Films with (010) faces: computed mean nearest-neighbour distance and surface energy

Calculations with EAM in LAMMPS were carried out for 13 films with (010) faces, and the resulting mean nearest-neighbour distance and surface energy are collected in the table.

```
crystal	crystal structure	film	mean nearest-neighbour distance (Å)	surface energy (J/m²)
Al2CuAg2(010)	Immm	7.8 Å	2.76	1.12
TaMo(010)	Cmmm	14.0 Å	2.75	2.15
TiMo(010)	Cmmm	7.0 Å	2.75	1.76
TiMo2(010)	Fmmm	6.9 Å	2.73	1.90
W2Mo(010)	Fmmm	8.9 Å	2.71	2.43
WMo(010)	Cmme	4.5 Å	2.69	2.36
W3Mo(010)	Immm	4.5 Å	2.69	2.45
CoCuAg2(010)	C2/m	6.7 Å	2.59	1.30
CoNiCu(010)	Imm2	9.0 Å	2.50	1.82
NiCu3(010)	C2/m	7.5 Å	2.50	2.44
FeCoNi(010)	Imm2	8.8 Å	2.48	1.85
FeCo(010)	Amm2	8.0 Å	2.43	1.77
Al2CoNi(010)	Pmc2_1	4.9 Å	2.35	2.32
```

The largest mean nearest-neighbour distance in the table is found for Al2CuAg2(010) (2.76 Å), and the smallest mean nearest-neighbour distance for Al2CoNi(010) (2.35 Å). When surface energy is compared with mean nearest-neighbour distance, no clear pattern is found for these crystals.